Calculated volume per atom, elastic constant C12 and density of states near the Fermi level of crystals of space group P3m1 that contain phosphorus

The table below lists the volume per atom, elastic constant C12 and density of states near the Fermi level of 10 crystals of space group P3m1 that contain phosphorus, all calculated at the PBEsol level with the unnamed code.

```
crystal    volume per atom (Å³)  C12 (GPa)  DOS within 0.2 eV of the Fermi level (states/eV per atom)
AlB2AsP2                 14.498       21.1                                                        0.2
Ga2InBi2P                29.470       32.9                                                        0.2
In3Sb2P                  31.417       33.4                                                        0.1
InB2SbP2                 17.889       56.5                                                        0.2
In2BP3                   20.592       59.2                                                        0.0
In2AuP3                  23.626       65.6                                                        0.5
Al4PN3                   12.481       96.8                                                        0.1
HfTiPC                   13.617      107.7                                                        0.6
TaVMoP3                  14.188      109.1                                                        0.4
HfMoPC                   13.422      133.1                                                        0.4
```

The elastic constant C12 ranges from 21.1 GPa for AlB2AsP2 to 133.1 GPa for HfMoPC. In most cases, the crystal with the larger volume per atom of a given pair is the one with the lower elastic constant C12. The tendency does not hold for In2AuP3 and AlB2AsP2. Although the volume per atom of In2AuP3 is larger (23.626 Å³ as against 14.498 Å³), its elastic constant C12 of 65.6 GPa is higher than the 21.1 GPa of AlB2AsP2. The tendency is also broken by TaVMoP3 and Al4PN3. Of the two, TaVMoP3 has the larger volume per atom, 14.188 Å³ as against 12.481 Å³, while its elastic constant C12 (109.1 GPa) is nonetheless higher than that of Al4PN3 (96.8 GPa). A mean elastic constant C12 of 49.5 GPa is found for the 5 crystals that contain indium, and one of 93.6 GPa for the remaining crystals.